Listed are 7 crystals that contain magnesium with their minimum direct gaps, as calculated by PBE in GPAW. Structures relaxed previously with rev-vdW-DF2 were used for these calculations. The column of mean atomic mass is derived from the chemical formula alone.

\begin{tabular}{lrrr}
\hline
crystal & structure & minimum direct gap (eV) & mean atomic mass (u) \\
\hline
MgSn2O3 & P4/nmm & 1.61 & 52 \\
MgGeO2 & P4/nmm & 2.22 & 32 \\
MgPbS2 & P3m1 & 1.64 & 74 \\
MgSnO2 & Imma & 1.97 & 44 \\
MgSnO2 & P4/nmm & 1.84 & 44 \\
Mg4Te3Se & P4mm & 1.80 & 70 \\
MgGeO2 & Cmc2\_1 & 2.38 & 32 \\
\hline
\end{tabular}

On the whole, the minimum direct gap is smaller where the mean atomic mass is higher, although the tendency is not strict. The tendency does not hold for MgPbS2 compared with MgSn2O3. With mean atomic mass values of 74 u and 52 u, their minimum direct gaps are 1.64 eV and 1.61 eV, so the minimum direct gap of MgPbS2 is larger. The minimum direct gap is largest for MgGeO2 (Cmc2_1), with 2.38 eV, and smallest for MgSn2O3, with 1.61 eV.